# Calculated mean nearest-neighbour distance, effective hole mass and formation energy for crystals of space group I-4

The following table covers 13 crystals of space group I-4 and gives their mean nearest-neighbour distance, effective hole mass and formation energy as calculated with PBE in VASP.

| crystal | mean nearest-neighbour distance (Å) | hole mass (mₑ) | formation energy (eV/atom) |
|---|---|---|---|
| ZnIn2Te4 | 2.74 | 0.20 | -0.3779 |
| ZnAlGaSe4 | 2.44 | 0.36 | -0.7370 |
| HfSnS4 | 2.41 | 1.47 | -0.7617 |
| ZnHgSiSe4 | 2.39 | 0.80 | -0.4386 |
| Be2SiGeAs4 | 2.30 | 0.19 | -0.1925 |
| WSnS4 | 2.30 | 0.71 | -0.3445 |
| GaCu2BS4 | 2.09 | 0.85 | -0.4544 |
| ScZr2TaO8 | 2.02 | 1.79 | -3.2670 |
| ZrTiSn2O8 | 1.97 | 2.92 | -2.3337 |
| Ta2GeSnO8 | 1.93 | 0.97 | -2.0972 |
| CsP4F13 | 1.76 | 4.34 | -2.3997 |
| YTaSi2O8 | 1.75 | 1.58 | -2.9003 |
| LiSiBO4 | 1.58 | 2.32 | -2.5891 |

The formation energy and the effective hole mass mostly move in opposite directions across the table. Compare ZrTiSn2O8 and YTaSi2O8. The formation energy of ZrTiSn2O8 is higher, -2.3337 eV/atom against -2.9003 eV/atom, yet its effective hole mass of 2.92 mₑ is larger than the 1.58 mₑ of YTaSi2O8. CsP4F13 has the largest effective hole mass in the table, at 4.34 mₑ, and Be2SiGeAs4 the smallest, at 0.19 mₑ.